Calculated density of states near the Fermi level, substitution energy and distance to the site's neighbours of point defects in crystals that contain zirconium

Here we have 11 point defects in crystals that contain zirconium. For each one the table gives the density of states near the Fermi level, substitution energy and distance to the site's neighbours. These are calculated values, from PBEsol runs in Quantum ESPRESSO 7.5.

| crystal | crystal structure | defect | DOS within 0.4 eV of the Fermi level (states/eV per atom) | substitution energy (eV) | mean distance to neighbours (Å) |
|---|---|---|---|---|---|
| ZrHfTiN3 | P3m1 | Nb-doped, cell of 24 atoms | 0.33 | 1.26 | 2.2090 |
| ZrTi2CN2 | I4/mmm | Fe-doped, cell of 30 atoms | 0.36 | 3.91 | 2.2438 |
| ZrN | rock salt | O-doped, cell of 54 atoms | 0.32 | −1.32 | 2.3414 |
| ZrHfN2 | P4/nmm | O-doped, cell of 32 atoms | 0.33 | −1.01 | 2.3430 |
| ZrC | rock salt | O-doped, cell of 32 atoms | 0.19 | −4.65 | 2.3687 |
| ZrMoN2 | P-6m2 | O-doped, cell of 36 atoms | 0.52 | −1.17 | 2.3960 |
| Zr3NbN4 | Cmmm | S-doped, cell of 32 atoms | 0.36 | 2.50 | 2.4522 |
| Zr3NbC4 | R-3m | S-doped, cell of 32 atoms | 0.25 | −1.03 | 2.4660 |
| Zr2CS | P6_3/mmc | Se-doped, cell of 32 atoms | 0.23 | 0.81 | 2.7048 |
| ZrCuSi2 | P4/nmm | Ge-doped, cell of 32 atoms | 0.34 | 0.08 | 2.7254 |
| ZrTi5 | P-6m2 | Ta-doped, cell of 24 atoms | 1.23 | 0.27 | 2.9679 |

Start with the extremes. Ta-doped ZrTi5 has the largest distance to the site's neighbours in the table, at 2.9679 Å. Nb-doped ZrHfTiN3 has the smallest, at 2.2090 Å. In this table, knowing the distance to the site's neighbours of a crystal tells you little about its density of states near the Fermi level. The two are not clearly linked. Compare two groups. Group one: the 6 crystals that contain nitrogen, with a mean distance to the site's neighbours of 2.3309 Å. Group two: the rest, with 2.6466 Å. The defects are neutral. Their energies are for atoms exchanged with the pure elements.